Here are 9 films that contain silicon, each with its work function and mean nearest-neighbour distance. The numbers come from calculations with r2SCAN, run in VASP 6.6.1.

```
crystal        crystal structure    film  work function (eV)  mean nearest-neighbour distance (Å)
SrAlSi(11-20)              P-6m2  10.6 Å                3.68                                2.747
BaSi2(10-11)              P6/mmm  17.3 Å                3.07                                2.703
ZrHfSi2(110)              P4/mmm  10.6 Å                4.49                                2.647
SrSi2(001)                P4_332   6.5 Å                3.40                                2.621
NbSi2(0001)               P6_422   8.8 Å                4.00                                2.568
WMoSi3Ge(010)               Amm2   6.8 Å                4.30                                2.538
CrSi2(0001)               P6_222   6.3 Å                4.19                                2.401
NiPtSi2(110)                P4mm   9.2 Å                4.88                                2.337
NiRuSi2(010)              Pmn2_1   5.5 Å                4.83                                2.315
```

Look down the table, and a pattern appears. A larger work function generally goes with a smaller mean nearest-neighbour distance. Compare ZrHfSi2(110) with NbSi2(0001). The work function is 4.49 eV for ZrHfSi2(110) and 4.00 eV for NbSi2(0001). The mean nearest-neighbour distance is 2.647 Å for ZrHfSi2(110) and 2.568 Å for NbSi2(0001). So ZrHfSi2(110) has the larger work function but the larger mean nearest-neighbour distance. The work function is largest for NiPtSi2(110) (4.88 eV) and smallest for BaSi2(10-11) (3.07 eV).